## Calculated values of minimum direct gap, ionisation energy and electron affinity across single layers

The table below lists the minimum direct gap, ionisation energy and electron affinity of 7 single layers, calculated with HSE06@PBE in GPAW. These calculations start from structures that had already been relaxed with r2SCAN.

| crystal | minimum direct gap (eV) | ionisation energy (eV) | electron affinity (eV) |
|---|---|---|---|
| ZrBr2 | 1.163 | 4.48 | 3.3 |
| Sb | 2.212 | 5.12 | 3.4 |
| As | 2.790 | 5.76 | 3.5 |
| ZrS2 | 2.901 | 7.03 | 4.8 |
| GaN | 3.826 | 6.20 | 2.7 |
| InCl3 | 5.343 | 9.17 | 3.8 |
| CdF2 | 5.878 | 10.34 | 4.5 |

The largest electron affinity in the table belongs to ZrS2, at 4.8 eV, and the smallest to GaN, at 2.7 eV. Sorting the table by electron affinity shows the ionisation energy generally increasing as well, with some exceptions. For Sb and GaN the pattern is reversed: Sb has the larger electron affinity (3.4 eV vs 2.7 eV) but the lower ionisation energy (5.12 eV vs 6.20 eV).